## Calculated outward shift of the neighbours and density of states near the Fermi level of point defects in crystals that contain carbon

Listed: outward shift of the neighbours and density of states near the Fermi level of 13 point defects in crystals that contain carbon, computed with r2SCAN in the unnamed plane-wave code.

```
crystal,crystal structure,defect,mean outward shift of neighbours (Å),DOS within 0.4 eV of the Fermi level (states/eV per atom)
TaSi2C3,P3m1,"Si vacancy (site 2 of 4), cell of 47 atoms",0.3,0.205
TiVC2,P4/mmm,"C vacancy (next to 4 Ti and 2 V), cell of 31 atoms",0.1,0.384
TaNb2C3,P2/m,"C vacancy (site 2 of 4), cell of 23 atoms",0.1,0.339
Nb3CN2,Amm2,"C vacancy, cell of 29 atoms",0.0,0.330
Ti6AlSiC4,P-6m2,"Al vacancy, cell of 47 atoms",0.0,0.378
Zr5Al2C3,R-3m,"Al vacancy, cell of 29 atoms",0.0,0.373
Re2C,P6_3/mmc,"C vacancy, cell of 23 atoms",0.0,0.351
Zr4C3N,Pm-3m,"C-on-N antisite, cell of 32 atoms",0.0,0.184
Ti4Al2WC3,R3m,"W-on-Ti antisite (site 3 of 4), cell of 40 atoms",0.0,0.374
V2AlC,P6_3/mmc,"Al vacancy, cell of 31 atoms",0.0,0.602
Ta2W2CN3,Cmm2,"W-on-Ta antisite, cell of 32 atoms",0.0,0.274
Nb10Si6C,P-31m,"Si-on-Nb antisite (site 1 of 3), cell of 34 atoms",0.0,0.433
Si2GeSnC2,I-4m2,"Ge vacancy, cell of 29 atoms",-0.3,0.014
```

The density of states near the Fermi level and the outward shift of the neighbours appear unrelated here.